Listed below are the band gaps of 6 crystals of space group P-43m, as calculated with r2SCAN+rVV10 in VASP. The structures used here come from an earlier relaxation with PBEsol. The column with the mean atomic mass needs no calculation, since the formula alone determines it.

| crystal | band gap (eV) | mean atomic mass (u) |
|---|---|---|
| Mg4VN4 | 0.000 | 23 |
| AlB3As4 | 1.019 | 45 |
| Ti4Ni4Si3Ge | 0.836 | 49 |
| Zr3HfS8 | 1.257 | 59 |
| Si5Sn3 | 0.696 | 62 |
| SiSn7 | 0.000 | 107 |

Knowing the band gap of a crystal here does not tell you much about its mean atomic mass.